## Crystals that contain thallium: volume per atom, minimum optical phonon frequency and band gap

For each of 11 crystals that contain thallium the table gives volume per atom, minimum optical phonon frequency and band gap from PBEsol calculations run in Quantum ESPRESSO.

| crystal | structure | volume per atom (Å³) | min. optical phonon at Γ (cm⁻¹) | band gap (eV) |
|---|---|---|---|---|
| AlTlO2 | Fd-3m | 16.024 | -183.8 | 2.2 |
| Tl3IBr2 | P-6m2 | 36.631 | 29.3 | 1.6 |
| VTl3Se4 | I-43m | 27.963 | 30.0 | 1.5 |
| TlPbBr3 | cubic perovskite | 39.522 | -48.3 | 1.4 |
| TlAgI2 | I4/mcm | 31.886 | 19.4 | 1.2 |
| TlCuO | Cmcm | 17.672 | -109.2 | 0.2 |
| MgSc2Tl | Heusler | 21.905 | 128.8 | 0.0 |
| GaTlAg2O4 | P-3m1 | 13.809 | 21.6 | 0.0 |
| LaTl3 | Cu3Au type | 27.426 | 58.6 | 0.0 |
| La2MgTl | Heusler | 29.814 | 78.0 | 0.0 |
| GaTlSeS | R3m | 22.145 | 45.2 | 0.0 |

Sorting by band gap roughly reverses the order by minimum optical phonon frequency, with lower minimum optical phonon frequencies mostly among crystals of larger band gap. Not every pair fits. Although the band gap of Tl3IBr2 is larger than that of TlCuO (1.6 eV, 0.2 eV), its minimum optical phonon frequency, 29.3 cm⁻¹, is higher than the -109.2 cm⁻¹ of TlCuO. A further exception is VTl3Se4 compared with TlAgI2. The band gap of VTl3Se4 (1.5 eV) is larger than that of TlAgI2 (1.2 eV), but its minimum optical phonon frequency (30.0 cm⁻¹) is higher than that of TlAgI2 (19.4 cm⁻¹).

A negative frequency in this table stands for an imaginary frequency, so the structure is not stable in this form.